# Crystals that contain vanadium and their calculated quasiparticle mass enhancement and maximum lasting d-shell moment

Using w2dynamics at the PBEsol+DMFT level, the quasiparticle mass enhancement and maximum lasting d-shell moment were computed for 9 crystals that contain vanadium, and the table below reports them. A prior relaxation with r2SCAN provided the crystal structures on which these calculations are based. The calculations assume a paramagnet at 600 K. The mean atomic mass listed here is derived from the formula, not computed by the workflow.

| crystal | structure | mean atomic mass (u) | mass enhancement | max. lasting moment of a d shell (μB) |
|---|---|---|---|---|
| VO2 | I4_1/amd | 27.65 | 2.413 | 0.808 |
| V4C3O | R-3m | 31.98 | 1.322 | 0.259 |
| KBaV2O6 | Fm-3m | 37.43 | 1.332 | 0.177 |
| NbVC2 | R-3m | 41.97 | 1.169 | 0.162 |
| Ta2V2Si4As3P | I4mm | 69.32 | 1.104 | 0.096 |
| HfTaVC3 | Imm2 | 74.40 | 1.199 | 0.253 |
| V3Rh12Sb | Im-3m | 94.34 | 1.189 | 0.177 |
| Hf3VCo4 | Im-3m | 102.77 | 2.396 | 1.667 |
| VIr2W | Imma | 154.81 | 1.110 | 0.197 |

Among all entries, Hf3VCo4 shows the largest maximum lasting d-shell moment and Ta2V2Si4As3P the smallest maximum lasting d-shell moment, with values of 1.667 μB and 0.096 μB respectively. Across the table, crystals with a larger quasiparticle mass enhancement mostly have a larger maximum lasting d-shell moment as well, although the link is not strict. A counterexample appears with KBaV2O6 and HfTaVC3: with 1.332 against 1.199, KBaV2O6 has the larger quasiparticle mass enhancement, and still its maximum lasting d-shell moment is smaller, at 0.177 μB compared with 0.253 μB. A similar quasiparticle mass enhancement, 2.413 for VO2 and 2.396 for Hf3VCo4, does not lead to a similar maximum lasting d-shell moment here: the values are 0.808 μB and 1.667 μB.